Calculations with r2SCAN in VASP 6.6.1 were carried out for 7 crystals that contain silicon, and the resulting mean nearest-neighbour distance and density are collected below.

```
crystal              mean nearest-neighbour distance (Å)  density (g/cm³)
Hf3Rh3SiGe2 (P-6)                                  2.560            11.69
Hf3CoNiSi3 (Cmc2_1)                                2.431            10.24
Ti6VW3Si6 (P312)                                   2.536             7.37
ZrHfSi2S2 (Imma)                                   2.596             6.41
NiRuSi4 (R-3m)                                     2.350             5.41
SiGeSnO6 (P1)                                      1.698             4.05
TiSiSnO6 (P1)                                      1.714             3.67
```

The mean nearest-neighbour distance is largest for ZrHfSi2S2, with 2.596 Å, and smallest for SiGeSnO6, with 1.698 Å. A higher density mostly goes with a larger mean nearest-neighbour distance. An exception is seen for Hf3CoNiSi3 and ZrHfSi2S2: Hf3CoNiSi3 has the higher density of the two (10.24 g/cm³ against 6.41 g/cm³), yet its mean nearest-neighbour distance is smaller (2.431 Å against 2.596 Å).